**Band gap, mean nearest-neighbour distance and ionisation energy of films with (10-10) faces**

We calculated the band gap, mean nearest-neighbour distance and ionisation energy of 10 films with (10-10) faces with r2SCAN. The calculations were run in the unnamed plane-wave code. The results are in the table.

| crystal | crystal structure | film | band gap (eV) | mean nearest-neighbour distance (Å) | ionisation energy (eV) |
|---|---|---|---|---|---|
| ZnSnF6(10-10) | R-3 | 7.6 Å | 3.0 | 1.93 | 8.837 |
| Al2Ga3InSb6(10-10) | P31m | 19.7 Å | 0.9 | 2.66 | 4.799 |
| SrNiO3(10-10) | P6_3mc | 4.6 Å | 1.5 | 1.99 | 4.168 |
| K2Ge2Pb2O7(10-10) | P-3 | 10.0 Å | 2.8 | 1.96 | 4.948 |
| AlAs(10-10) | wurtzite | 3.5 Å | 2.9 | 2.38 | 5.912 |
| SiO2(10-10) | P3_121 | 5.7 Å | 4.1 | 1.58 | 8.963 |
| GaAs(10-10) | wurtzite | 17.5 Å | 1.2 | 2.43 | 5.082 |
| Zn2CdHg3Se3S3(10-10) | P31m | 12.4 Å | 1.3 | 2.42 | 5.928 |
| AlCuO2(10-10) | P6_3/mmc | 9.9 Å | 1.7 | 1.85 | 4.824 |
| AcN(10-10) | wurtzite | 7.3 Å | 0.4 | 2.38 | 1.986 |

Of all the crystals, SiO2(10-10) has the highest ionisation energy (8.963 eV). AcN(10-10) has the lowest ionisation energy (1.986 eV). Crystals with a larger band gap mostly have a higher ionisation energy as well. This is a trend, not a strict rule. The trend does not hold for K2Ge2Pb2O7(10-10) and Zn2CdHg3Se3S3(10-10). K2Ge2Pb2O7(10-10) has a band gap of 2.8 eV and Zn2CdHg3Se3S3(10-10) one of 1.3 eV. Still, the ionisation energy of K2Ge2Pb2O7(10-10) is lower: 4.948 eV against 5.928 eV.